**Computed distance to the site's neighbours and change in volume per atom of point defects in crystals that contain arsenic**

We run CP2K with rev-vdW-DF2 on 15 point defects in crystals that contain arsenic and report their calculated distance to the site's neighbours and change in volume per atom in the table.

```
crystal       crystal structure                      defect  mean distance to neighbours (Å)  change in volume (%)
VCrAs2                   Pmc2_1                       25% P                             2.54                 −3.38
GaAs                zinc blende                      25% Si                             2.43                 −1.36
CuAsS                      Pnma                     12.5% P                             2.34                 −1.36
SrAl2InAs                  P3m1   P-doped, cell of 30 atoms                             2.61                 −0.83
Al2AsP                    P-4m2  Se-doped, cell of 32 atoms                             2.56                 −0.30
CdGeAs2                   I-42d  Al-doped, cell of 40 atoms                             2.47                 −0.19
Al2Ga2Sb2AsP                 Pm                      25% Si                             2.57                  0.01
Ca3Ag3SbAs2               P-62m  Zn-doped, cell of 54 atoms                             3.19                  0.12
Nb2AsP                     Imm2                    11.1% Si                             2.60                  0.33
In4Sb3As                  P-43m                    6.25% Sn                             2.86                  0.84
Al2Ga3SbAs4                 R3m                    8.33% Se                             2.60                  0.91
AlGaInAs3                  Imm2                    6.67% Se                             2.68                  1.29
WAsI                         Pm                      25% Nb                             2.86                  2.90
Ga2In3As3P2                 R3m                    16.7% Te                             2.89                  3.84
InAs                zinc blende                      25% Pb                             2.82                  5.86
```

The table places InAs with 25% Pb at the top in change in volume per atom, with 5.86 %, and VCrAs2 with 25% P at the bottom, with −3.38 %. Crystals with a larger change in volume per atom mostly have a larger distance to the site's neighbours as well. AlGaInAs3 with 6.67% Se and Zn-doped Ca3Ag3SbAs2 run against this tendency: AlGaInAs3 with 6.67% Se has the larger change in volume per atom of the two (1.29 % against 0.12 %), yet its distance to the site's neighbours, 2.68 Å, is smaller than that of Zn-doped Ca3Ag3SbAs2, 3.19 Å. The mean change in volume per atom reaches 2.20 % among the 5 crystals that contain indium and −0.23 % among the rest.